The density, lattice parameter a and lattice parameter b in the following table are calculated values. They were obtained with HSE06 in VASP 6.6.1 for 7 crystals of space group P2/m that contain sulfur.

```
crystal      density (g/cm³)  a (Å)   b (Å)
Pb4TeSeS2              7.825  7.533  4.3541
Ca2Mg4Se3S3            3.405  6.725  3.8858
ScAg2BiS4              5.901  6.810  3.8816
ScAg2SbS4              5.193  6.726  3.8427
ScInAg2S4              4.396  6.693  3.8174
ScAg2AsS4              5.010  6.509  3.7333
InAgSO                 6.322  5.959  3.5246
```

- Crystals with a larger lattice parameter a tend to have a larger lattice parameter b as well.
- Not every pair fits. Take ScAg2BiS4 (lattice parameter a 6.810 Å, lattice parameter b 3.8816 Å) and Ca2Mg4Se3S3 (lattice parameter a 6.725 Å, lattice parameter b 3.8858 Å): ScAg2BiS4 has the larger lattice parameter a, yet its lattice parameter b is smaller.
- The lattice parameter a ranges from 5.959 Å for InAgSO to 7.533 Å for Pb4TeSeS2.